The densities of states near the Fermi level below were calculated for 11 crystals of space group R3m with PBEsol+D3(BJ), using GPAW 26.7.0. Structures were relaxed beforehand with PBEsol. The column of mean atomic mass follows directly from each formula.

```
crystal   DOS within 0.2 eV of the Fermi level (states/eV per atom)  mean atomic mass (u)
In2TeC                                                         0.02                 92.31
ZnSiP2                                                         0.14                 38.85
ZnSiAs2                                                        0.16                 60.83
Mg2Ag2CO                                                       0.24                 48.73
GaInSbN                                                        0.24                 80.08
MgPbSeC                                                        0.25                 80.62
TlAgSe2                                                        0.29                117.55
HgGeSb2                                                        0.33                129.19
GePbAs2                                                        0.41                107.42
SiPbAs2                                                        0.45                 96.28
SnPbAs2                                                        0.48                118.94
```

A higher density of states near the Fermi level tends to go with a higher mean atomic mass. Mg2Ag2CO and In2TeC break the pattern. The density of states near the Fermi level of Mg2Ag2CO is higher (0.24 states/eV per atom against 0.02 states/eV per atom), but its mean atomic mass is lower (48.73 u against 92.31 u). The 4 crystals that contain lead have a mean density of states near the Fermi level of 0.40 states/eV per atom. The others average 0.20 states/eV per atom.